### Point defects in crystals that contain tellurium: calculated change in volume per atom and distance to the site's neighbours

Calculations with SIESTA 5.4.2 at the LDA level supply the change in volume per atom and distance to the site's neighbours of the 16 point defects in crystals that contain tellurium assembled in the table.

```
crystal	crystal structure	defect	change in volume (%)	mean distance to neighbours (Å)
ZnTe	wurtzite	Si-doped, cell of 36 atoms	-1.7	2.36
W4Te3Se5	Cm	20% P	-1.2	2.38
HgTe	zinc blende	P-doped, cell of 32 atoms	-2.5	2.46
WMoTeSe3	P3m1	Cr-doped, cell of 24 atoms	-0.9	2.47
WTeS	C2/m	25% In	5.8	2.48
HgCdTe2	R3m	Li-doped, cell of 28 atoms	-1.9	2.66
Hg8Te7Se	Pmm2	12.5% Al	-0.6	2.69
WTeSe	P-6m2	25% Ta	1.1	2.77
WMoTe4	P2_1/m	6.25% Sb	-0.7	2.80
W2Te2SeS	P3m1	25% Sb	-0.7	2.83
Ge2Sb2Te5	P-3m1	5% As	-2.0	2.86
TaMoTe3S	P3m1	16.7% Bi	-0.3	2.94
MoTeS	Cm	25% Bi	7.6	2.97
Sb2TeSe2	R3m	25% Bi	-0.4	3.00
BiSbTeSe2	R3m	25% As	-2.8	3.02
Bi3Te2S	P-3m1	25% Se	-2.4	3.07
```

Of the crystals in the table, MoTeS with 25% Bi has the largest change in volume per atom, at 7.6 %, while BiSbTeSe2 with 25% As has the smallest, at -2.8 %. The changes in volume per atom do not follow the distances to the site's neighbours in any recognisable way across these crystals. The 5 crystals that contain sulfur have a mean change in volume per atom of 2.0 %, compared with -1.2 % for the remainder. The comparison of Cr-doped WMoTeSe3 and WTeS with 25% In is instructive: their distances to the site's neighbours, 2.47 Å and 2.48 Å, nearly coincide, yet their changes in volume per atom of -0.9 % and 5.8 % are clearly apart.